### Maximum zone-centre phonon frequency without LO shift, mean nearest-neighbour distance, density and minimum optical phonon frequency, crystals that contain tantalum

Calculated maximum zone-centre phonon frequency without LO shift, mean nearest-neighbour distance, density and minimum optical phonon frequency for 14 crystals that contain tantalum. Method MACE-MPA-0, program MACE.

```
crystal,structure,"max. phonon at Γ, no LO shift (cm⁻¹)",mean nearest-neighbour distance (Å),density (g/cm³),min. optical phonon at Γ (cm⁻¹)
Ta7W,Im-3m,157.5,2.8553,16.80,89
TaP,I4_1md,335.2,2.5016,11.35,102
Ta2NbC3,Ima2,666.3,2.1480,10.94,74
TaNb2Co8Mo,R3m,319.1,2.4818,10.24,53
Ta2Nb4C3,C2/m,605.7,2.1904,10.15,114
Ta2WSi4Ge,Pmm2,244.1,2.5901,9.83,-60
TiTa2NbV2C4,Pm,673.2,2.1210,9.12,114
TaNbP2,C2/m,422.4,2.4663,8.56,-86
Ta3Nb4P7,C2/m,393.7,2.4707,8.55,39
RbScTa2O6,I-42m,701.5,2.1345,7.73,-193
HfTi2TaSi4,Pmmm,371.2,2.5997,7.55,-82
TaNbSe5,P2/m,230.3,2.4649,5.38,13
K3Ta2NbSe9,P4/mmm,188.3,2.7647,5.27,-67
Ca2ScTaO6,Amm2,807.0,2.0379,4.93,-69
```

Where the minimum optical phonon frequency is higher, the density is mostly higher too. TaNbSe5 vs TaNbP2: the minimum optical phonon frequency of TaNbSe5 is higher (13 cm⁻¹ vs -86 cm⁻¹), its density lower (5.38 g/cm³ vs 8.56 g/cm³). Contrary to the trend. TiTa2NbV2C4 and Ta2NbC3 also go against the trend: TiTa2NbV2C4 has the higher minimum optical phonon frequency (114 cm⁻¹ vs. 74 cm⁻¹), but its density is lower (9.12 g/cm³ vs. 10.94 g/cm³). Mean minimum optical phonon frequency: 101 cm⁻¹ for the 3 crystals that contain carbon, -24 cm⁻¹ for the others.

Phonon table: frequencies listed as negative are imaginary. Any imaginary frequency means the structure is unstable in this form.